### Results for point defects in crystals that contain tellurium: outward shift of the neighbours and gap between filled and empty levels

The table lists the outward shift of the neighbours and gap between filled and empty levels of 8 point defects in crystals that contain tellurium, calculated with PBE+D3 in CP2K.

```
crystal      crystal structure                                                                                     defect  mean outward shift of neighbours (Å)  gap between filled and empty levels (eV)
Bi3SbTe6                     –                                          Te vacancy (site 5 of 6), sheet, cell of 19 atoms                                 -0.08                                     0.429
In2TeC                     R3m         In vacancy (3-fold site), −1% biaxial strain in the (0001) plane, cell of 27 atoms                                  0.49                                     0.000
Al4TeSe2S                 P3m1                                                 Se vacancy (site 1 of 2), cell of 31 atoms                                 -0.19                                     0.337
Sb2Te3                    R-3m  Sb-on-Te antisite (6-fold site), +2% biaxial strain in the (0001) plane, cell of 35 atoms                                 -0.07                                     0.000
Sb2Te2S                     P1                                           Te-on-S antisite (site 1 of 3), cell of 30 atoms                                  0.08                                     0.217
InSb3Te3Se3                 P1                                          Se-on-Sb antisite (site 3 of 3), cell of 30 atoms                                  0.09                                     0.000
Sb2TeSe2                   R3m                       Te vacancy, +3% biaxial strain in the (0001) plane, cell of 34 atoms                                 -0.10                                     0.247
InSb3Te6                     –                                   Te-on-Sb antisite (site 1 of 3), sheet, cell of 20 atoms                                  0.01                                     0.000
```

Crystals with a larger gap between filled and empty levels mostly have a smaller outward shift of the neighbours. The Te-on-S antisite in Sb2Te2S departs from this tendency: its gap between filled and empty levels is larger than that of the Sb-on-Te antisite in Sb2Te3 (0.217 eV against 0.000 eV), yet its outward shift of the neighbours is larger (0.08 Å against -0.07 Å). For the 3 crystals that contain indium, the mean gap between filled and empty levels comes to 0.000 eV. The remaining crystals average 0.246 eV.